Crystals that contain indium: mean nearest-neighbour distance and Fermi velocity

Below are the mean nearest-neighbour distance and Fermi velocity of 8 crystals that contain indium. They were calculated with LDA. The program was VASP 6.6.1.

```
crystal   structure  mean nearest-neighbour distance (Å)  mean Fermi velocity (×10⁵ m/s)
LiIn2Ru     Heusler                                2.759                           6.592
InAu2Sn       P-6m2                                2.785                          10.643
LiIn2Pt     Heusler                                2.796                          10.883
InAg2           R3m                                2.840                          10.643
GaInAsN         R3m                                2.217                           4.470
InPd3    Cu3Au type                                2.784                           3.648
InCu3         P-3m1                                2.530                           8.591
LiInTeO        Pmm2                                2.253                           4.661
```

As a rule, a larger mean nearest-neighbour distance goes with a higher Fermi velocity in this table. InPd3 and InCu3 go against this tendency. The mean nearest-neighbour distance of InPd3 is larger, at 2.784 Å against 2.530 Å. Yet its Fermi velocity is lower, at 3.648 ×10⁵ m/s against 8.591 ×10⁵ m/s. InAu2Sn has a mean nearest-neighbour distance of 2.785 Å, close to the 2.784 Å of InPd3. Its Fermi velocity of 10.643 ×10⁵ m/s is clearly apart from the 3.648 ×10⁵ m/s of InPd3.